### Table of minimum optical phonon frequency, density of states near the Fermi level and band gap for crystals of two elements

Here we collect the minimum optical phonon frequency, density of states near the Fermi level and band gap of 17 crystals of two elements. The values come from calculations with PBE+D3(BJ), run in VASP.

```
crystal   structure  min. optical phonon at Γ (cm⁻¹)  DOS within 0.2 eV of the Fermi level (states/eV per atom)  band gap (eV)
TaAs2        I4/mmm                           168.98                                                        0.4            0.0
Cu3Au    Cu3Au type                           128.88                                                        0.3            0.0
AlAu2        I4/mmm                            91.65                                                        0.2            0.0
In2Cu        I4/mmm                            52.17                                                        0.4            0.0
Al2Cu        I4/mmm                           168.52                                                        0.3            0.0
WGe2         I4/mmm                           173.85                                                        0.3            0.0
CuBi2        I4/mmm                            24.01                                                        0.5            0.0
RhTe2     CdI2 type                           116.26                                                        0.5            0.0
LiZn2        P6/mmm                           -53.74                                                        0.3            0.0
PdP2         I4/mmm                          -202.23                                                        0.5            0.0
MoAs2        I4/mmm                           144.86                                                        0.7            0.0
LaI2         I4/mmm                            74.46                                                        0.4            0.0
SiTe2     CdI2 type                            84.07                                                        0.5            0.0
IrS2      CdI2 type                           217.43                                                        0.5            0.0
NaZn2        P6/mmm                            68.52                                                        0.3            0.0
PdAs2        I4/mmm                            23.57                                                        0.4            0.0
Ca2P           R-3m                           159.14                                                        0.7            0.0
```

In this table, the minimum optical phonon frequency of IrS2 is the highest, at 217.43 cm⁻¹. That of PdP2 is the lowest, at -202.23 cm⁻¹. We find no clear link between the minimum optical phonon frequency and the density of states near the Fermi level here. With PBE+D3(BJ), band gaps usually come out smaller than in experiment. The table lists imaginary frequencies as negative numbers. Any such mode means the structure is not stable as given.